Fermi velocity, shear modulus and band gap for crystals that contain zinc

This table holds calculated Fermi velocity, shear modulus and band gap for 7 crystals that contain zinc. The method is PBEsol, and the program is Quantum ESPRESSO.

\begin{tabular}{lrrr}
\hline
crystal & mean Fermi velocity (×10⁵ m/s) & shear modulus (GPa) & band gap (eV) \\
\hline
MgZnCu2 (Heusler) & 12.23 & 38.24 & 0.000 \\
ZnSe (NiAs type) & 3.58 & 11.77 & 0.000 \\
ZnTe (rock salt) & 6.73 & 24.51 & 0.000 \\
YZnPb (half-Heusler) & 5.69 & 16.41 & 0.000 \\
NaZn2 (P6/mmm) & 10.08 & 22.79 & 0.000 \\
ZnAlPd (half-Heusler) & 10.36 & 12.73 & 0.000 \\
MgZnAg2 (Heusler) & 13.42 & 28.25 & 0.000 \\
\hline
\end{tabular}

- As Fermi velocity rises, shear modulus mostly rises too.
- Against this tendency, the Fermi velocity of ZnAlPd exceeds that of ZnTe (10.36 ×10⁵ m/s against 6.73 ×10⁵ m/s), while its shear modulus is lower: 12.73 GPa against 24.51 GPa.
- The highest shear modulus belongs to MgZnCu2 (38.24 GPa), the lowest to ZnSe (11.77 GPa).